**Calculated mean nearest-neighbour distance, minimum optical phonon frequency and maximum zone-centre phonon frequency without LO shift of crystals that contain copper**

For 8 crystals that contain copper we collect here the mean nearest-neighbour distance, minimum optical phonon frequency and maximum zone-centre phonon frequency without LO shift, obtained from calculations with MACE-MPA-0+D3(BJ) in MACE.

| crystal | structure | mean nearest-neighbour distance (Å) | min. optical phonon at Γ (cm⁻¹) | max. phonon at Γ, no LO shift (cm⁻¹) |
|---|---|---|---|---|
| VCu3Se4 | P-43m | 2.374 | 68.80 | 317.21 |
| Mn2CuAsSe4 | Cm | 2.432 | 18.81 | 237.59 |
| Cu2WSe2S2 | Fmm2 | 2.300 | 74.38 | 403.15 |
| Cu2HgGeS4 | I-42m | 2.302 | 35.39 | 350.84 |
| KCuH2O2 | C2 | 1.400 | −72.55 | 3511.85 |
| InCuSe2 | I-42d | 2.463 | 52.28 | 214.40 |
| Cu3AgO2 | R-3m | 1.889 | 46.19 | 607.22 |
| LiCuO | I4/mmm | 1.884 | 91.58 | 619.44 |

Sorting the crystals by maximum zone-centre phonon frequency without LO shift gives exactly the reverse of the order obtained by sorting them by mean nearest-neighbour distance, without a single exception. In this set, no crystal exceeds InCuSe2 in mean nearest-neighbour distance (2.463 Å), and none falls below KCuH2O2 (1.400 Å). In phonon tables of this kind, a negative frequency should be read as an imaginary one, which tells us that the structure is not stable in this form.